# Table of point defects in crystals that contain zinc with distance to the site's neighbours and change in volume per atom

The table lists the distance to the site's neighbours and change in volume per atom of 19 point defects in crystals that contain zinc. All values were calculated with r2SCAN in the unnamed plane-wave code.

| crystal | crystal structure | defect | mean distance to neighbours (Å) | change in volume (%) |
|---|---|---|---|---|
| Mg2ZnCdO4 | P4/mmm | Cl-doped, cell of 32 atoms | 2.445 | 5.99 |
| ZnO | zinc blende | Se-doped, cell of 32 atoms | 2.344 | 4.14 |
| ZnH4SeN2 | P2_1 | Cd-doped, cell of 32 atoms | 2.327 | 3.79 |
| Mg2ZnO3 | P-3m1 | S-doped, cell of 54 atoms | 2.300 | 3.23 |
| Zn2SeS | P3m1 | Ga-doped, cell of 36 atoms | 2.523 | 1.26 |
| ZnP2 | Pna2_1 | As-doped, cell of 24 atoms | 2.375 | 1.05 |
| InGaZnO4 | R3m | As-doped, cell of 28 atoms | 2.247 | 0.87 |
| La2Zn2SbAsO2 | P4mm | Al-doped, cell of 32 atoms | 2.810 | 0.31 |
| ZnGeSb2 | I-42d | Sn-doped, cell of 32 atoms | 2.632 | −0.09 |
| ZnHg3Se2S2 | Pmm2 | P-doped, cell of 32 atoms | 2.443 | −0.27 |
| Ba2ZnAsN | P2_1/m | Cu-doped, cell of 40 atoms | 1.880 | −0.29 |
| Zn2NiCu | Pmmm | 12.5% Co, −2.4% biaxial strain in the (010) plane | 2.562 | −0.35 |
| ZnIn2SnAs4 | I-42m | P-doped, cell of 32 atoms | 2.526 | −0.66 |
| ZnCu2GeS4 | Pmn2_1 | Si-doped, cell of 32 atoms | 2.154 | −0.81 |
| Cu2ZnSnSe4 | I-4 | Ag-doped, cell of 32 atoms | 2.569 | −0.98 |
| ZnCd5SeS5 | P3m1 | Cu-doped, cell of 48 atoms | 2.330 | −1.61 |
| K4ZnP2 | R-3m | Eu-doped, cell of 28 atoms | 3.598 | −1.64 |
| ZnSe | wurtzite | C-doped, cell of 36 atoms | 2.007 | −3.15 |
| ZnS | R3m | 20% C | 2.310 | −4.00 |

Compare the change in volume per atom with the distance to the site's neighbours. No clear pattern appears. Split the table into two groups. The 5 crystals that contain oxygen have a mean change in volume per atom of 2.91 %. The rest have a mean of −0.55 %. Cu-doped ZnCd5SeS5 and Eu-doped K4ZnP2 have nearly the same change in volume per atom: −1.61 % and −1.64 %. Their distances to the site's neighbours differ clearly: 2.330 Å and 3.598 Å.